Below are the volume per atom, effective electron mass, density and band gap of 6 crystals of space group Fdd2. These were computed, not measured. We used r2SCAN as run in VASP 6.6.1.

| crystal | volume per atom (Å³) | electron mass (mₑ) | density (g/cm³) | band gap (eV) |
|---|---|---|---|---|
| In2O3 | 12.290 | 0.178 | 7.50 | 1.2 |
| Sr3Sb4 | 35.304 | 0.253 | 5.04 | 0.5 |
| P2O5 | 12.481 | 0.535 | 2.70 | 6.4 |
| P2Se5 | 30.379 | 0.536 | 3.57 | 0.8 |
| P2S5 | 25.275 | 0.629 | 2.09 | 1.8 |
| BaTeF6 | 15.947 | 3.725 | 4.93 | 5.9 |

Volume per atom and band gap tended to move in opposite directions. A larger volume per atom usually came with a smaller band gap. Compare BaTeF6 with In2O3. The volume per atom of BaTeF6 was 15.947 Å³, that of In2O3 was 12.290 Å³. The band gap came to 5.9 eV and 1.2 eV. So the band gap of BaTeF6 was larger, against the tendency.